Table of ionisation energy and surface energy for films that contain gold

For 9 films that contain gold, the table gives ionisation energy and surface energy as calculated with PBE in the unnamed plane-wave code.

```
crystal,crystal structure,film,ionisation energy (eV),surface energy (J/m²)
CsAuBr3(100),I4/mmm,11.9 Å,6.2,0.084
Au4N3F3(100),C2,9.0 Å,6.0,0.455
AuPS4(100),I-4,13.1 Å,5.8,-0.268
K2Au2GeSe4(001),Fddd,11.8 Å,4.9,0.128
BaAu2PbO4(010),C2/m,7.6 Å,4.8,0.288
CoAuSe2C2(010),Pc,5.6 Å,4.6,0.068
AuGe2SbTe5(11-20),P3m1,6.5 Å,4.4,0.226
CsAu(110),CsCl type,6.2 Å,3.8,0.121
RbAu(110),CsCl type,8.9 Å,3.7,0.151
```

Here the ionisation energy says little about the surface energy. The ionisation energy is highest for CsAuBr3(100) and lowest for RbAu(110), at 6.2 eV and 3.7 eV.